We calculated the elastic constant C11 and lattice parameter c of 15 crystals of the NiAs type with PBEsol, using the unnamed plane-wave code. The results are summarized in the table.

\begin{tabular}{lrr}
\hline
crystal & C11 (GPa) & c (Å) \\
\hline
AlI & 13.07 & 8.5761 \\
ZnCu & 186.35 & 8.2759 \\
AlRh & 282.52 & 7.8565 \\
SiSn & 86.73 & 6.9981 \\
BaO & 114.97 & 6.5380 \\
SrO & 154.32 & 6.1553 \\
IrPb & 171.37 & 5.6013 \\
AuPb & 85.65 & 5.5905 \\
WN & 607.27 & 5.5853 \\
AuSn & 110.99 & 5.5404 \\
AuBi & 109.49 & 5.5312 \\
PdPb & 115.86 & 5.5070 \\
PtPb & 141.50 & 5.4674 \\
PtSb & 180.79 & 5.4655 \\
NiS & 207.92 & 5.0717 \\
\hline
\end{tabular}

Among these crystals, WN has the highest elastic constant C11 (607.27 GPa) and AlI the lowest (13.07 GPa). Knowing the lattice parameter c of a crystal here says little about its elastic constant C11.